Calculated change in volume per atom and distance to the site's neighbours of point defects in crystals that contain tin

This table contains the change in volume per atom and distance to the site's neighbours of 19 point defects in crystals that contain tin. All values were obtained from calculations with PBE in the unnamed plane-wave code.

| crystal | crystal structure | defect | change in volume (%) | mean distance to neighbours (Å) |
|---|---|---|---|---|
| HfSn3S8 | R-3m | Bi-doped, cell of 48 atoms | 3.1 | 2.61 |
| Ti3Sn3N8 | P-6 | 12.5% C | 2.6 | 2.02 |
| ZrSn3S8 | R-3m | I-doped, cell of 48 atoms | 1.9 | 3.05 |
| Sn4Te2SeS5 | Cm | 25% I | 0.9 | 3.23 |
| Si5Ge4Sn | Imm2 | 10% Ga | 0.9 | 2.44 |
| Cu2AuSn3 | Cm | 8.33% Pb | 0.8 | 2.86 |
| ZnSnAs2 | P-4m2 | Au-doped, cell of 32 atoms | 0.6 | 2.53 |
| ScAuSn | half-Heusler | Cd-doped, cell of 48 atoms | 0.6 | 2.89 |
| Si7Ge6Sn | R3m | Al-doped, cell of 42 atoms | 0.4 | 2.49 |
| Si4SnC5 | R3m | Al-doped, cell of 40 atoms | 0.4 | 2.00 |
| HfTiNi2Sn2 | Pmn2_1 | In-doped, cell of 24 atoms | 0.3 | 2.87 |
| GeSnSb2Te5 | Cm | Cl-doped, cell of 36 atoms | 0.2 | 3.16 |
| Zn2SnO4 | spinel | 6.25% N | 0.2 | 2.06 |
| CdSnTe3 | R3m | 14.3% Sb | 0.1 | 3.12 |
| Ge4Sn | C2/m | 6.25% P | 0.0 | 2.52 |
| Si7Sn | R3 | 12.5% Al | -0.3 | 2.50 |
| Si3Ge10Sn3 | Imm2 | As-doped, cell of 32 atoms | -0.8 | 2.57 |
| SnPbSeS | R3m | In-doped, cell of 28 atoms | -1.5 | 3.01 |
| ZnSnO3 | P2/c | 12.5% Al | -2.8 | 2.03 |

There is no evident relation in this table between the distance to the site's neighbours of a crystal and its change in volume per atom. Among these crystals, the distance to the site's neighbours is largest for Sn4Te2SeS5 with 25% I (3.23 Å) and smallest for Al-doped Si4SnC5 (2.00 Å).

The 3 crystals that contain tellurium have a mean distance to the site's neighbours of 3.17 Å, against 2.53 Å for the remaining crystals. With values of 2.61 Å and 2.57 Å, Bi-doped HfSn3S8 and As-doped Si3Ge10Sn3 are nearly alike in distance to the site's neighbours, whereas their change in volume per atom of 3.1 % and -0.8 % sets them clearly apart.